The following table gives the elastic constant C12, volume per atom and Young's modulus of 8 crystals of three elements. Every value in it was calculated with PBE in CP2K.

| crystal | structure | C12 (GPa) | volume per atom (Å³) | Young's modulus (GPa) |
|---|---|---|---|---|
| Cd2PbSe3 | P-3m1 | 38 | 25.81 | 67 |
| LiIn2Ru | Heusler | 82 | 17.61 | 102 |
| GaCd2Ni3 | P4/mmm | 106 | 14.53 | 110 |
| Al2AsP | R3m | 45 | 22.25 | 111 |
| TiNbRu2 | Heusler | 190 | 15.44 | 181 |
| Sc3InN | Pm-3m | 53 | 17.84 | 191 |
| AlInO3 | R3c | 140 | 10.59 | 241 |
| Al2CoRu | Heusler | 125 | 12.68 | 281 |

Of the crystals in the table, Cd2PbSe3 has the largest volume per atom (25.81 Å³) and AlInO3 the smallest (10.59 Å³). If I compare two crystals from the table, the one with the larger volume per atom more often than not has the lower elastic constant C12. I would point to TiNbRu2 and Al2CoRu as a case that goes against this. Although TiNbRu2 has the larger volume per atom (15.44 Å³, compared with 12.68 Å³), its elastic constant C12 (190 GPa) is higher than that of Al2CoRu (125 GPa).